Data brief: work function and density of states near the Fermi level of films that contain phosphorus

Below are work function and density of states near the Fermi level of 10 films that contain phosphorus. None of the values is measured. They were computed in SIESTA 5.4.2 with revPBE. The structures were relaxed beforehand with PBEsol.

```
crystal         crystal structure    film  work function (eV)  DOS within 0.2 eV of the Fermi level (states/eV per atom)
WP2(010)                   Cmc2_1   5.6 Å                 4.9                                                      0.745
WP(11-20)                 WC type   4.8 Å                 4.4                                                      0.265
Mn2CoNiP2(010)             P2_1/m   6.8 Å                 4.2                                                      0.679
Ta2AsP(11-20)               P-6m2   5.0 Å                 4.2                                                      0.531
Ta2BP(11-20)                 R-3m   5.0 Å                 4.2                                                      0.582
In5Bi2P3(100)               I-4m2   6.6 Å                 4.2                                                      0.158
ZrVP(100)                    Pnma   9.8 Å                 4.1                                                      0.688
CoWP(001)                    Pnma  10.0 Å                 3.9                                                      0.640
CsMn2P2(101)               I4/mmm  10.9 Å                 3.4                                                      0.536
SrSnP(100)                 P4/nmm   8.6 Å                 2.9                                                      0.323
```

The work function and the density of states near the Fermi level show no clear relation in this table. At the top of the density of states near the Fermi level range is WP2(010), with 0.745 states/eV per atom. At the bottom is In5Bi2P3(100), with 0.158 states/eV per atom.